Point defects in crystals that contain strontium: change in volume per atom, substitution energy and distance to the site's neighbours

This table covers 17 point defects in crystals that contain strontium. Listed are change in volume per atom, substitution energy and distance to the site's neighbours, calculated at the SevenNet-l3i5 level with SevenNet 0.13.0.

| crystal | crystal structure | defect | change in volume (%) | substitution energy (eV) | mean distance to neighbours (Å) |
|---|---|---|---|---|---|
| SrCaIr3O8 | R3m | N-doped, cell of 26 atoms | −0.10 | 2.97 | 1.86 |
| SrCa2Cu3O6 | Cmmm | N-doped, cell of 24 atoms | 0.29 | 4.08 | 1.90 |
| BaSrTi2O6 | Amm2 | N-doped, cell of 30 atoms | −0.16 | 4.95 | 1.93 |
| SrTiO3 | cubic perovskite | Ta-doped, cell of 35 atoms | 1.52 | 0.45 | 1.99 |
| Sr4SnO6 | R-3c | Ge-doped, cell of 44 atoms | −1.40 | −0.17 | 1.99 |
| Sr2TiSnO6 | I4/m | Ga-doped, cell of 40 atoms | −1.15 | 0.68 | 2.03 |
| Sr2HfSnO6 | C2/m | Pb-doped, cell of 40 atoms | 1.09 | 2.81 | 2.16 |
| Sr2TaGaO6 | I4/m | F-doped, cell of 30 atoms | 1.24 | 0.30 | 2.19 |
| SrO | rock salt | Lu-doped, cell of 32 atoms | −1.26 | −1.10 | 2.33 |
| SrPdPtAs2 | Cmme | Zn-doped, cell of 30 atoms | 0.33 | 0.90 | 2.61 |
| Sr2Sc2As2C | P-6m2 | Ge-doped, cell of 28 atoms | 6.59 | −0.61 | 2.71 |
| SrCu2Sb2 | Cmme | Pb-doped, cell of 30 atoms | 0.91 | 0.65 | 2.86 |
| Sr2HfTiO6 | I4/m | Pb-doped, cell of 30 atoms | 0.27 | 4.16 | 2.87 |
| Sr2TiTaO6 | P4/mmm | Ba-doped, cell of 40 atoms | 0.75 | 0.17 | 2.88 |
| SrZrPI | R3m | Na-doped, cell of 28 atoms | −1.24 | 0.71 | 2.89 |
| SrGa2 | P6/mmm | Ca-doped, cell of 24 atoms | −1.38 | 0.11 | 3.43 |
| SrGa2Te4 | Cccm | Ag-doped, cell of 28 atoms | −0.93 | 3.58 | 3.68 |

Change in volume per atom is largest for Ge-doped Sr2Sc2As2C (6.59 %) and smallest for Ge-doped Sr4SnO6 (−1.40 %). Knowing distance to the site's neighbours gives no clear indication of change in volume per atom for these crystals.

Energies are for neutral defects, referenced to the pure elements as the source and sink of atoms.